# Calculated density and volume per atom of crystals that contain caesium

The density and volume per atom of 8 crystals that contain caesium were calculated with PBE in the unnamed plane-wave code and are tabulated below. The mean atomic mass is not a calculated result but follows from the chemical formula.

| crystal | density (g/cm³) | volume per atom (Å³) | mean atomic mass (u) |
|---|---|---|---|
| Cs2H (P6/mmm) | 2.3 | 64.3 | 89 |
| Cs2Cl (Pnnm) | 2.6 | 63.6 | 100 |
| Cs3AuS (Pm-3m) | 3.5 | 59.5 | 126 |
| Cs3C2 (Pm-3m) | 2.9 | 47.9 | 85 |
| Cs2Cl3 (P-3m1) | 2.8 | 43.8 | 74 |
| CsC (WC type) | 3.1 | 39.0 | 72 |
| Cs2NbSi6 (R-3) | 3.1 | 31.8 | 59 |
| CsAl3 (Cu3Au type) | 3.2 | 27.9 | 53 |

Of the crystals listed, Cs2H has the largest volume per atom (64.3 Å³) and CsAl3 the smallest volume per atom (27.9 Å³). Volume per atom and mean atomic mass tend to rise together, a larger volume per atom mostly going with a higher mean atomic mass. Cs2H departs from this: its volume per atom is larger than that of Cs3AuS (64.3 Å³ against 59.5 Å³), yet its mean atomic mass is lower (89 u against 126 u).